Here we look at 17 crystals that contain copper. Their mean nearest-neighbour distance, density of states near the Fermi level and formation energy, given in the table, come from calculations with r2SCAN+D3(BJ) carried out in the unnamed code. The mean atomic mass in the table is not a result of the calculations but follows directly from the formula.

\begin{tabular}{lrrrrr}
\hline
crystal & structure & mean nearest-neighbour distance (Å) & DOS within 0.2 eV of the Fermi level (states/eV per atom) & formation energy (eV/atom) & mean atomic mass (u) \\
\hline
CuIr & R-3m & 2.604 & 1.058 & 0.10 & 127.9 \\
MgCuBi & half-Heusler & 2.732 & 0.149 & -0.15 & 98.9 \\
CuTe & Pmmn & 2.583 & 0.376 & -0.05 & 95.6 \\
In3Cu2 & C2/m & 2.710 & 0.335 & 0.14 & 94.3 \\
Ca2CuBr2O2 & I4/mmm & 2.371 & 0.117 & -2.26 & 47.9 \\
ZnCuO2 & C2/m & 2.092 & 0.559 & -1.03 & 40.2 \\
GaCuO2 & I4mm & 1.971 & 0.473 & -0.93 & 41.3 \\
BaCu2As2 & I4/mmm & 2.630 & 0.449 & -0.61 & 82.9 \\
CuSnO2 & P4mm & 1.998 & 0.235 & -0.90 & 53.6 \\
Ti2CuRu & P4mm & 2.561 & 0.863 & -0.23 & 65.1 \\
In4CuAg & I422 & 2.811 & 0.359 & -0.01 & 105.1 \\
ZnCu2SnO4 & P4mm & 1.976 & 0.263 & -0.88 & 46.9 \\
Ta2CuRu & P4mm & 2.640 & 0.421 & -0.14 & 131.6 \\
InCuSn2 & P-6m2 & 2.868 & 0.394 & 0.20 & 103.9 \\
CuSn3O4 & Pmm2 & 2.050 & 0.207 & -1.15 & 60.5 \\
LaCuMo2O6 & P4/mmm & 2.107 & 0.390 & -2.05 & 49.0 \\
Cu2AgPt & I4/mmm & 2.616 & 0.251 & -0.06 & 107.5 \\
\hline
\end{tabular}

The density of states near the Fermi level ranges from 0.117 states/eV per atom for Ca2CuBr2O2 up to 1.058 states/eV per atom for CuIr. In this set of crystals, knowing the formation energy tells us little about the density of states near the Fermi level.